The table below lists the bulk modulus and electron mean free path at 300 K of 8 crystals that contain silicon, which we calculate with PBEsol in the unnamed code.

| crystal | structure | bulk modulus (GPa) | electron mean free path at 300 K (nm) |
|---|---|---|---|
| Ti3MoSi2 | P-3m1 | 174.50 | 2.35 |
| NbNi2Si2 | I4/mmm | 209.14 | 5.41 |
| TaNi2Si2 | I4/mmm | 218.03 | 5.61 |
| Ti3WSi4 | Pmm2 | 164.04 | 6.08 |
| TiTaV2Si4 | Pmm2 | 176.45 | 6.89 |
| Ti6SiGe2 | P-62m | 144.39 | 8.17 |
| Ni6SiGe2 | P-62m | 187.32 | 9.89 |
| Pd6SiGe2 | P-62m | 187.75 | 10.91 |

In this table, bulk modulus and electron mean free path at 300 K show no clear relation. The 3 crystals that contain germanium have a mean electron mean free path at 300 K of 9.66 nm, the others one of 5.27 nm. At the top of the range for electron mean free path at 300 K stands Pd6SiGe2 with 10.91 nm. At the bottom stands Ti3MoSi2 with 2.35 nm.